This entry records calculated mean nearest-neighbour distance and formation energy for 15 crystals of space group P4/mmm. All values were obtained with PBE as implemented in VASP 6.6.1.

```
crystal,mean nearest-neighbour distance (Å),formation energy (eV/atom)
ZrHfZn2O6,2.180,-1.974
Cs2PdCl4,2.695,-1.449
Zn2AlNi3,2.500,-0.388
In2Pt8Sb,2.790,-0.351
ZnAl3Pt12,2.754,-0.596
MgCdAg2,2.917,-0.163
AlGa3,2.902,0.027
CsLaBi2O7,2.263,-1.549
Pb2SbBr,3.181,-0.278
AuBi,3.168,0.048
Sr2HfMnO6,2.113,-2.796
Sr3Zr2NbO9,2.228,-3.120
NdBi2BrO4,2.450,-1.966
Cs2LiLaCl6,2.921,-2.134
CdSnO2,2.460,-0.911
```

The highest formation energy in the table belongs to AuBi, at 0.048 eV/atom. The lowest belongs to Sr3Zr2NbO9, at −3.120 eV/atom. There is a general tendency for the mean nearest-neighbour distance to be larger in crystals whose formation energy is higher. The tendency does not hold for Zn2AlNi3 and Cs2LiLaCl6. Although the formation energy of Zn2AlNi3 is higher (−0.388 eV/atom, compared with −2.134 eV/atom), its mean nearest-neighbour distance of 2.500 Å is smaller than the 2.921 Å of Cs2LiLaCl6. For the 6 entries that contain oxygen, the formation energy averages −2.053 eV/atom. The remaining entries average −0.587 eV/atom.